Collected below are 14 films with (11-20) faces and their band gap, ionisation energy and mean nearest-neighbour distance, each value the result of an r2SCAN calculation in the unnamed code.

| crystal | crystal structure | film | band gap (eV) | ionisation energy (eV) | mean nearest-neighbour distance (Å) |
|---|---|---|---|---|---|
| Si2GeC(11-20) | P3m1 | 8.5 Å | 0.15 | 4.6 | 1.9989 |
| CoAgO2(11-20) | P6_3/mmc | 7.1 Å | 0.27 | 4.7 | 1.9126 |
| CuSiAsS(11-20) | R3m | 9.4 Å | 0.45 | 5.3 | 2.2112 |
| Al5As3P2(11-20) | R3m | 6.0 Å | 0.65 | 5.6 | 2.3847 |
| Al4SbAsP2(11-20) | R3m | 10.1 Å | 0.73 | 5.2 | 2.3953 |
| SnPbSe2(11-20) | R-3m | 8.7 Å | 1.18 | 4.7 | 2.7836 |
| SrMg2As2(11-20) | P-3m1 | 4.4 Å | 1.78 | 4.4 | 2.6749 |
| ZnAlPS(11-20) | R3m | 9.6 Å | 2.14 | 6.1 | 2.2939 |
| GaIn2P3(11-20) | P3m1 | 4.1 Å | 2.15 | 5.7 | 2.3897 |
| GaInP2(11-20) | P3m1 | 4.0 Å | 2.16 | 5.9 | 2.3386 |
| GaAlN2(11-20) | R3m | 6.3 Å | 2.44 | 5.9 | 1.8376 |
| Sr3Hg2PbCl12(11-20) | – | 8 Å, Hg at the surface | 2.72 | 6.6 | 2.6905 |
| YAlO3(11-20) | R-3c | 5.3 Å | 4.63 | 6.6 | 1.9102 |
| Ca2BrCl3(11-20) | P-6m2 | 7.1 Å | 4.83 | 6.6 | 2.6591 |

Where the ionisation energy is higher, the band gap is mostly larger too. CuSiAsS(11-20) and SrMg2As2(11-20) go against this tendency. CuSiAsS(11-20) has the higher ionisation energy (5.3 eV against 4.4 eV), yet its band gap is smaller than that of SrMg2As2(11-20): 0.45 eV compared with 1.78 eV.